We collect here the distance to the site's neighbours and substitution energy of 16 point defects in crystals that contain carbon. Each value was computed with MACE-MPA-0 using MACE 0.3.16.

```
crystal    crystal structure                                                              defect  mean distance to neighbours (Å)  substitution energy (eV)
La3AlC                 Pm-3m                                          Sn-doped, cell of 40 atoms                           3.6675                     −1.51
Zr2Hf2CN3                R3m                                           O-doped, cell of 32 atoms                           2.3540                     −1.39
Ta4CN                  P-3m1                                           O-doped, cell of 24 atoms                           2.2411                     −1.36
TiAl2W3C2               P3m1                                          Ta-doped, cell of 32 atoms                           2.1398                     −1.26
Ta2VC3                  Immm                                          Ti-doped, cell of 30 atoms                           2.1829                     −0.92
MoSiC                   I4mm                                          As-doped, cell of 27 atoms                           2.5293                     −0.89
GaMo2C              P6_3/mmc                                           V-doped, cell of 32 atoms                           1.9996                     −0.88
Ta4C3                    R3m                                           N-doped, cell of 28 atoms                           2.1950                     −0.58
Si3C                    P3m1                                          As-doped, cell of 32 atoms                           2.3549                      0.14
TiTaC2                  R-3m                                           V-doped, cell of 32 atoms                           2.1660                      0.32
Ti2CS               P6_3/mmc                                           P-doped, cell of 32 atoms                           2.3508                      0.33
YC2                   I4/mmm                                          Sc-doped, cell of 24 atoms                           2.5588                      0.44
Ti3AlC2             P6_3/mmc                                          Zr-doped, cell of 48 atoms                           2.2082                      0.49
Nb2CN                  P-6m2                                          Cl-doped, cell of 48 atoms                           2.3994                      0.73
Al4C3                   R-3m                                          As-doped, cell of 63 atoms                           2.3358                      1.77
Hf4C3N                P4/mmm  B-doped, +1.6% biaxial strain in the (001) plane, cell of 32 atoms                           2.3524                      3.42
```

No systematic trend links the distance to the site's neighbours to the substitution energy in this set. With 2.3540 Å and 2.3358 Å, the distances to the site's neighbours of O-doped Zr2Hf2CN3 and As-doped Al4C3 are close. Their substitution energies of −1.39 eV and 1.77 eV are not. B-doped Hf4C3N shows the highest substitution energy in the table, with 3.42 eV. Sn-doped La3AlC lies at the other end, with −1.51 eV.

The defects are neutral. Their energies refer to atoms exchanged with the pure elements.